The following table contains surface energy, band gap and work function for 12 films that contain cadmium. The values were calculated with GPAW 26.7.0 at the PBEsol level.

```
crystal        crystal structure    film  surface energy (J/m²)  band gap (eV)  work function (eV)
TiCd(100)                 P4/nmm   8.6 Å                  1.416            0.0               3.910
CdO(110)               rock salt  11.7 Å                  1.366            0.0               4.905
YCdPt(110)                  I4mm   7.8 Å                  1.025            0.0               3.897
Cd2NF(11-20)                R-3m   6.9 Å                  0.977            0.0               4.561
CdAu(11-20)                 R-3m   6.0 Å                  0.855            0.0               4.288
CsLaCdN2(100)             Cmc2_1   5.6 Å                  0.775            0.0               2.187
AlCd(10-10)                 R-3m   4.3 Å                  0.762            0.0               4.164
CdS(110)               rock salt  17.2 Å                  0.728            0.0               5.037
CdAgSb(110)         half-Heusler   4.6 Å                  0.587            0.0               4.092
Cd3Au(111)            Cu3Au type   7.4 Å                  0.548            0.0               4.460
Li2CdGe(110)             Heusler   9.0 Å                  0.539            0.0               3.454
CdSnS2(110)               P4/mmm   8.4 Å                  0.318            0.0               4.009
```

Within this set of crystals, the work function shows no evident dependence on the surface energy. The surface energy of CsLaCdN2(100) (0.775 J/m²) is nearly the same as that of AlCd(10-10) (0.762 J/m²), but the work function differs clearly: 2.187 eV against 4.164 eV.